**Yttrium-doped crystals: calculated maximum gap near the Fermi level, change in volume per atom and distance to the site's neighbours**

For each of 11 yttrium-doped crystals, the workflow calculated the maximum gap near the Fermi level, change in volume per atom and distance to the site's neighbours with PBEsol, using VASP 6.6.1. The results are collected in the following table.

| crystal | crystal structure | defect | max. gap near the Fermi level (eV) | change in volume (%) | mean distance to neighbours (Å) |
|---|---|---|---|---|---|
| MgZn3O4 | P3m1 | Y-doped, cell of 32 atoms | 0.93 | 3.587 | 2.1164 |
| ZnO | wurtzite | Y-doped, cell of 36 atoms | 0.78 | 2.976 | 2.1334 |
| Sr2ZrTiO6 | I4/m | Y-doped, cell of 40 atoms | 2.73 | 1.892 | 2.1885 |
| MgO | rock salt | Y-doped, cell of 54 atoms | 4.34 | 4.091 | 2.2044 |
| NaScSe2O6 | Pnma | Y-doped, cell of 40 atoms | 3.81 | 2.723 | 2.2297 |
| Sc2TaNbO8 | P2 | Y-doped, cell of 24 atoms | 3.72 | 2.181 | 2.2330 |
| SrH2 | fluorite | Y-doped, cell of 48 atoms | 0.29 | -2.615 | 2.2770 |
| SrF2 | fluorite | Y-doped, cell of 24 atoms | 6.49 | -0.378 | 2.2938 |
| BaSnO3 | cubic perovskite | Y-doped, cell of 35 atoms | 1.02 | 1.156 | 2.7700 |
| Ba3Hf2SnO9 | P4/mmm | Y-doped, cell of 30 atoms | 2.02 | 0.687 | 2.8213 |
| ZrSe2 | Pca2_1 | Y-doped, cell of 24 atoms | 0.57 | 1.592 | 2.8498 |

Of the crystals in the table, Y-doped SrF2 has the largest maximum gap near the Fermi level, at 6.49 eV, and Y-doped SrH2 the smallest maximum gap near the Fermi level, at 0.29 eV. No clear connection between the maximum gap near the Fermi level and the change in volume per atom can be seen in these results.